Values of volume per atom and density for 9 crystals of three elements follow. They were calculated with HSE12s in the unnamed plane-wave code. The mean atomic mass is not calculated but follows from the formula.

```
crystal	structure	volume per atom (Å³)	density (g/cm³)	mean atomic mass (u)
GaCuTe2	I-42d	27.77	5.8	97
HfGeSe4	I4_1/a	22.48	7.0	95
LaZnSi	P6_3/mmc	22.71	5.7	77
Cu2GeSe3	Imm2	21.95	5.5	73
ZrNi6Si4	P-6m2	11.85	7.1	51
Ca4As2O	I4/mmm	22.66	3.4	47
TiSn3O8	Immm	11.40	6.5	44
TiSnO4	I4_1md	10.99	5.8	38
Ti3SnO8	Immm	10.57	5.1	33
```

The volume per atom ranges from 10.57 Å³ for Ti3SnO8 to 27.77 Å³ for GaCuTe2. On the whole, the mean atomic mass is higher where the volume per atom is larger. Compared with Cu2GeSe3, Ca4As2O has the larger volume per atom (22.66 Å³ against 21.95 Å³), yet its mean atomic mass of 47 u is lower than the 73 u of Cu2GeSe3.